Results for crystals of two elements: Young's modulus, Debye temperature and Poisson's ratio

Each of the 8 crystals of two elements in the table was calculated with PBEsol in the unnamed code, and the table gives the resulting Young's modulus, Debye temperature and Poisson's ratio.

```
crystal              Young's modulus (GPa)  elastic Debye temperature (K)  Poisson's ratio
SrCa7 (P-6m2)                           24                            219           0.2621
ThPt2 (cubic Laves)                    203                            258           0.3257
SiSn (P2_1)                             65                            261           0.2086
AlPt7 (Fm-3m)                          213                            273           0.3690
Ge7Pb (Pmm2)                            89                            277           0.2447
Cu3Sn (P6_3/mmc)                       125                            313           0.3387
Al5Cu (C2/m)                            94                            421           0.3353
MgO (wurtzite)                         110                            561           0.3362
```

On the whole, Poisson's ratio and Young's modulus rise together in this table: where the Poisson's ratio is higher, the Young's modulus is mostly higher too. A departure from this pattern is seen for MgO and ThPt2. Their Poisson's ratios are 0.3362 and 0.3257, so MgO has the higher Poisson's ratio, but the Young's moduli are 110 GPa and 203 GPa, so the Young's modulus of MgO is lower. Of all the entries, AlPt7 reaches the highest Poisson's ratio and SiSn the lowest, with 0.3690 and 0.2086 respectively.